We calculated the density, formation energy and volume per atom of 12 crystals of space group Imm2 with PBE, using Quantum ESPRESSO, and collected the results in the table below. We list the mean atomic mass for reference. It is taken from the formula rather than computed.

| crystal | density (g/cm³) | mean atomic mass (u) | formation energy (eV/atom) | volume per atom (Å³) |
|---|---|---|---|---|
| Fe3CoB4 | 7.0 | 34 | −0.3601 | 7.984 |
| Ni4S5F3 | 3.6 | 38 | −0.5215 | 17.211 |
| YSc2In2N5 | 6.2 | 48 | −0.9550 | 12.745 |
| Al2CuAg | 6.1 | 56 | −0.0633 | 15.331 |
| Si2Sn | 3.9 | 58 | 0.1271 | 25.086 |
| NbWMoSi6 | 7.1 | 60 | −0.4325 | 14.009 |
| CaZrSi2Sb2 | 4.9 | 72 | −0.1773 | 24.218 |
| TaMoN2 | 12.0 | 76 | −0.7648 | 10.544 |
| Si2GeSn3 | 4.7 | 81 | 0.1321 | 28.599 |
| Ge3PbSe2S2 | 5.6 | 81 | −0.2655 | 23.997 |
| K2NaLiAu4S4 | 5.2 | 85 | −0.6823 | 27.270 |
| HfWN2 | 14.7 | 98 | −0.8034 | 11.049 |

- Crystals with a higher density tend to have a smaller volume per atom, though not in every case.
- The trend does not hold for K2NaLiAu4S4 and Ni4S5F3. The density is 5.2 g/cm³ for K2NaLiAu4S4 and 3.6 g/cm³ for Ni4S5F3, while the volume per atom is 27.270 Å³ for K2NaLiAu4S4, which is larger than the 17.211 Å³ of Ni4S5F3.
- The higher density of K2NaLiAu4S4 comes from its heavier atoms. They average 85 u, against 38 u for Ni4S5F3, which more than makes up for the larger volume per atom in K2NaLiAu4S4.
- Likewise, HfWN2 has a higher density than Fe3CoB4 (14.7 g/cm³ vs. 7.0 g/cm³) but a volume per atom that is larger (11.049 Å³ vs. 7.984 Å³).
- HfWN2 has the larger volume per atom but still the higher density, since its atoms weigh 98 u on average, compared with 34 u in Fe3CoB4.
- Of all the crystals listed, Si2GeSn3 has the largest volume per atom at 28.599 Å³, while Fe3CoB4 has the smallest at 7.984 Å³.
- On average, the volume per atom is 11.446 Å³ for the 3 crystals that contain nitrogen and 20.412 Å³ for all others.